## Point defects in crystals that contain carbon: distance to the site's neighbours and density of states near the Fermi level

The table holds calculated distance to the site's neighbours and density of states near the Fermi level for 10 point defects in crystals that contain carbon. All runs used PBE in GPAW.

```
crystal    crystal structure                                                             defect  mean distance to neighbours (Å)  DOS within 0.4 eV of the Fermi level (states/eV per atom)
VWC2                    Pmm2                                                            6.25% B                            2.207                                                      0.674
Ta5VC6                 P-3m1                                                              20% W                            2.197                                                      0.403
TiNb2C3                P-3m1                                                            16.7% N                            2.237                                                      0.373
TiTaWC3                 I4mm                                         Nb-doped, cell of 30 atoms                            2.210                                                      0.334
YC2                     Immm  Hf-doped, +1% biaxial strain in the (100) plane, cell of 24 atoms                            2.531                                                      0.273
WC                   WC type                                                           12.5% Mo                            2.208                                                      0.159
Si3SnPbC3                  –                                                     8.33% P, sheet                            2.178                                                      0.157
Ge7C                   P-43m                                         As-doped, cell of 32 atoms                            2.597                                                      0.126
Si2GeC                Pmn2_1                                                              25% B                            2.004                                                      0.098
Si4GeC3                P-43m                                         Sb-doped, cell of 32 atoms                            2.498                                                      0.071
```

There is no evident trend connecting the density of states near the Fermi level with the distance to the site's neighbours in these data. The 3 crystals that contain germanium have a mean density of states near the Fermi level of 0.098 states/eV per atom. The others average 0.339 states/eV per atom.